The following table gives the calculated elastic constant C33, elastic constant C13 and volume per atom for each of 12 crystals of space group P-4m2 that contain phosphorus. All values were obtained with GFN1-xTB in tblite.

| crystal | C33 (GPa) | C13 (GPa) | volume per atom (Å³) |
|---|---|---|---|
| B2PN | 456.6 | 135.2 | 8.87 |
| AlB3P4 | 237.4 | 78.8 | 14.13 |
| Al2AsP | 97.7 | 54.1 | 21.45 |
| Al4AsP3 | 100.3 | 54.1 | 21.45 |
| Al3AsP2 | 99.7 | 54.1 | 21.45 |
| Al4As3P | 94.5 | 55.9 | 21.56 |
| AlInP2 | 90.2 | 56.1 | 23.75 |
| AlGaIn2P4 | 96.9 | 57.8 | 23.84 |
| GaInP2 | 102.7 | 57.0 | 24.06 |
| GaInAsP | 90.9 | 54.5 | 24.53 |
| In6AsP5 | 85.6 | 54.8 | 26.84 |
| In2AsP | 77.1 | 51.4 | 27.24 |

A general tendency may be observed here: the higher the elastic constant C33, the smaller, as a rule, the volume per atom. Consider, as a counterexample, GaInP2 and Al2AsP. The elastic constant C33 is 102.7 GPa for GaInP2 and 97.7 GPa for Al2AsP, whereas the volume per atom is 24.06 Å³ and 21.45 Å³, so the volume per atom of GaInP2 is larger despite its higher elastic constant C33.